Using SIESTA, the formation energy, effective electron mass and volume per atom of the 10 crystals that contain lithium collected in this table were computed with WC.

```
crystal,formation energy (eV/atom),electron mass (mₑ),volume per atom (Å³)
K2Li2TeS (Imma),-1.229,0.3,25.682
Li2PtCl6 (Fm-3m),-1.074,0.5,22.803
KLiCu2Te2 (P-3m1),-0.532,0.1,22.723
LiAg2Br3 (Cmmm),-0.847,0.2,22.712
NaLiS2 (P3m1),-0.958,0.5,19.285
Li8SeS3 (Pm-3m),-1.373,0.4,16.178
NaLiBi2O6 (R3),-1.233,0.3,13.715
LiAlGeO4 (I-4),-2.296,0.5,12.335
LiYF4 (I4_1/a),-3.911,0.6,11.980
Li2LuYF8 (I-4),-3.873,0.6,11.780
```

There is a general tendency for the formation energy to be lower where the effective electron mass is larger. Compared with NaLiBi2O6, NaLiS2 has a larger effective electron mass (0.5 mₑ vs. 0.3 mₑ) and still a higher formation energy (−0.958 eV/atom vs. −1.233 eV/atom), contrary to the trend.